This table holds the formation energy, lattice parameter a and minimum direct gap of 6 crystals of space group I-4m2 that contain iodine. The numbers come from LDA calculations run in SIESTA 5.4.2. The mean atomic mass is taken from the formula. It is not a result of the calculations.

```
crystal   formation energy (eV/atom)  mean atomic mass (u)  a (Å)  minimum direct gap (eV)
ScGeSe2I                     -0.9007                    80   4.19                      0.8
MgScS2I                      -1.6683                    52   4.19                      2.0
MgScSe2I                     -1.3777                    71   4.21                      1.8
MgScTe2I                     -0.9978                    90   4.27                      0.8
ScSnSe2I                     -0.9857                    90   4.38                      0.5
ScPbSe2I                     -1.0214                   107   4.45                      1.0
```

Going down a group gives this series: ScGeSe2I 4.19 Å, ScSnSe2I 4.38 Å, ScPbSe2I 4.45 Å. The lattice parameter a grows with every step. As a rule, a larger lattice parameter a comes with a higher mean atomic mass. There may be exceptions. Compare MgScSe2I (lattice parameter a 4.21 Å, mean atomic mass 71 u) with ScGeSe2I (lattice parameter a 4.19 Å, mean atomic mass 80 u). MgScSe2I has the larger lattice parameter a, yet the lower mean atomic mass. Keep in mind that some of these crystals exist only on paper. Calculations like these cannot tell whether all of them can be made.